For 9 crystals that contain titanium, we calculated the densities of states near the Fermi level with rSCAN, using VASP, and the results are collected in the table below. The calculations start from structures that had already been relaxed with LDA. The column for mean atomic mass is derived from each formula and does not depend on the calculations.

| crystal | structure | DOS within 0.2 eV of the Fermi level (states/eV per atom) | mean atomic mass (u) |
|---|---|---|---|
| TiSi2 | Fddd | 0.34 | 34.68 |
| ZrTiNi2Si4 | Pm | 0.30 | 46.10 |
| TiTaO4 | P-4m2 | 0.45 | 48.80 |
| Ti4CdSnC2 | P-6m2 | 0.34 | 55.83 |
| TiIrO3 | R3c | 0.91 | 57.62 |
| TiNbCo4 | F-43m | 1.40 | 62.75 |
| ZrHf2TiN4 | Cm | 0.35 | 69.01 |
| TiNbRu4 | F-43m | 1.08 | 90.84 |
| Zr3Ti3Hg2 | R32 | 0.68 | 102.31 |

Of all the entries, TiNbCo4 reaches the highest density of states near the Fermi level, 1.40 states/eV per atom, whereas ZrTiNi2Si4 shows the lowest, 0.30 states/eV per atom. Crystals with a higher density of states near the Fermi level tend to have a higher mean atomic mass as well. An exception is TiNbCo4: its density of states near the Fermi level is higher than that of Zr3Ti3Hg2 (1.40 states/eV per atom against 0.68 states/eV per atom), yet its mean atomic mass is lower (62.75 u against 102.31 u).

The calculations do not establish that every crystal listed here can be made, and a few of them exist only on paper.